### Crystals of three elements and their calculated minimum direct gap, effective electron mass and effective hole mass

Below are calculated values of the minimum direct gap, effective electron mass and effective hole mass for 8 crystals of three elements, obtained with RPBE+D3 in GPAW. The crystal structures had been relaxed beforehand with PBEsol. The mean atomic mass needs no calculation, as it follows from the formula alone.

```
crystal   structure  minimum direct gap (eV)  electron mass (mₑ)  hole mass (mₑ)  mean atomic mass (u)
AlGa2As3      I-4m2                    1.038                 0.1             0.1                  65.2
AlIn2N3        Imm2                    0.617                 0.1             0.2                  49.8
Al4SbAs3         Cm                    1.021                 0.1             0.3                  56.8
AlGa2N3        Imm2                    2.595                 0.2             0.5                  34.7
SeICl           R-3                    1.233                 1.1             0.9                  80.4
IClO            R-3                    1.476                 0.7             1.2                  59.4
Si3GeO8        C2/m                    3.968                 0.4             1.3                  23.7
SiGeO4         P2_1                    4.310                 0.6             2.7                  27.5
```

At one end of the range sits SiGeO4, whose minimum direct gap is 4.310 eV, and at the other end sits AlIn2N3, with 0.617 eV. The minimum direct gap and the effective hole mass broadly rise together: a larger minimum direct gap usually comes with a larger effective hole mass. A counterexample is AlGa2As3, whose minimum direct gap (1.038 eV) is larger than that of AlIn2N3 (0.617 eV) but whose effective hole mass (0.1 mₑ) is smaller than the value for AlIn2N3 (0.2 mₑ).